# Gap between filled and empty levels and maximum atomic spin moment of point defects in crystals that contain silicon

The following table holds calculated gap between filled and empty levels and maximum atomic spin moment for 8 point defects in crystals that contain silicon. We run all calculations with PBEsol+D3 in SIESTA 5.4.2. A relaxation with PBEsol provides the crystal structures for these calculations.

```
crystal   crystal structure                                      defect  gap between filled and empty levels (eV)  max. spin moment of an atom (μB)
Si2SnO6                C2/c                Si vacancy, cell of 35 atoms                                     0.282                               1.2
Si5GeN8                 I-4  Si vacancy (site 2 of 2), cell of 27 atoms                                     0.000                               0.5
SiCO4                  P2_1                  Ga-doped, cell of 24 atoms                                     0.000                               0.3
Si3N4                P6_3/m   close pair of C dopants, cell of 28 atoms                                     0.262                               0.7
MgSiP2                I-42d                 P vacancy, cell of 31 atoms                                     0.000                               0.2
Ba2SiO4                Pnma                  La-doped, cell of 28 atoms                                     0.078                               0.5
ZnSiO3                  R32                Zn vacancy, cell of 39 atoms                                     0.000                               0.2
Si3Ge3N8                 Cc                   O-doped, cell of 28 atoms                                     0.163                               0.4
```

The table shows a tendency for maximum atomic spin moment and gap between filled and empty levels to rise together. Compare the Si vacancy in Si5GeN8 with O-doped Si3Ge3N8: the Si vacancy in Si5GeN8 has the larger maximum atomic spin moment, 0.5 μB against 0.4 μB, while its gap between filled and empty levels of 0.000 eV is smaller than the 0.163 eV of O-doped Si3Ge3N8.